## Computed values of density of states near the Fermi level and net spin moment per atom: crystals that contain aluminium

Listed below are 10 crystals that contain aluminium with their density of states near the Fermi level and net spin moment per atom, as obtained from PBEsol calculations in VASP.

| crystal | structure | DOS within 0.2 eV of the Fermi level (states/eV per atom) | net moment per atom (μB) |
|---|---|---|---|
| AlFe3H | Pm-3m | 0.74 | 1.2 |
| Mn2AlAs3 | P-6m2 | 0.68 | 1.0 |
| AlCo4Ni2Pt | R-3m | 1.38 | 0.8 |
| CrAlCo2 | Heusler | 0.97 | 0.8 |
| PrAl3Cu | I4mm | 1.77 | 0.4 |
| Al3Fe5 | Cmmm | 0.97 | 0.4 |
| La2MnAlO6 | C2/m | 0.17 | 0.4 |
| Lu2AlFeO6 | I4/m | 0.55 | 0.3 |
| AlCoCuIr | F-43m | 1.04 | 0.3 |
| Ti4Al3Ru | Im-3m | 1.20 | 0.2 |

Of all entries, PrAl3Cu has the highest density of states near the Fermi level, 1.77 states/eV per atom, and La2MnAlO6 the lowest density of states near the Fermi level, 0.17 states/eV per atom. Between net spin moment per atom and density of states near the Fermi level there is no evident correlation here.